The table lists the band gaps of 6 crystals that contain iodine, calculated with LDA in ABINIT 10.8.3. Unlike the other values, the mean atomic mass comes directly from the formula.

| crystal | structure | mean atomic mass (u) | band gap (eV) |
|---|---|---|---|
| K3ICl2 | P-6m2 | 52.52 | 3.15 |
| Mg2IBr3 | P3m1 | 69.20 | 2.82 |
| BaIF | P4/nmm | 94.41 | 3.66 |
| SrI2 | fluorite | 113.81 | 2.74 |
| Cs2LiSbI6 | P4/mmm | 115.59 | 0.00 |
| PbIF | P4/nmm | 117.70 | 1.52 |

The largest band gap belongs to BaIF with 3.66 eV, the smallest band gap to Cs2LiSbI6 with 0.00 eV. Crystals with larger band gaps mostly have lower mean atomic masses. The trend does not always hold. BaIF has a larger band gap than K3ICl2 (3.66 eV against 3.15 eV), yet its mean atomic mass is higher: 94.41 u compared with 52.52 u.